# Crystals that contain gallium, effective hole mass and band gap

The 10 crystals that contain gallium in the table are listed with their effective hole mass and band gap. These were obtained from calculations with LDA in SIESTA 5.4.2. The structures used here are those relaxed with PBE. The mean atomic mass comes from the formula alone, not from the calculations. Calculations of this kind do not show whether all of these crystals can be made. Some of them exist only on paper.

```
crystal      structure  hole mass (mₑ)  mean atomic mass (u)  band gap (eV)
GaB3P4           P-43m           0.247                    28            0.4
ScAlGaN3          I4mm           0.311                    31            0.7
Al4GaInN6           R3           1.065                    31            2.6
YAlGaN3           P3m1           1.032                    38            1.7
Ga3BP4           P-43m           0.309                    43            1.1
SrYGaO4           I4mm           1.481                    44            3.7
AlGaAsP            R3m           0.201                    51            1.0
Ga7AsP6           Imm2           0.183                    53            1.2
AlGaSbP            R3m           0.123                    62            0.3
Al3Ga2Sb4As       Imm2           0.076                    78            0.4
```

The effective hole mass and the band gap tend to rise together. ScAlGaN3 and Ga7AsP6 run against this tendency. ScAlGaN3 has the larger effective hole mass, 0.311 mₑ against 0.183 mₑ, but its band gap, 0.7 eV, is smaller than the 1.2 eV of Ga7AsP6. In the table, SrYGaO4 has the largest band gap, at 3.7 eV, and AlGaSbP has the smallest band gap, at 0.3 eV. For the 5 crystals that contain phosphorus, the band gap averages 0.8 eV, compared with 1.8 eV for all others.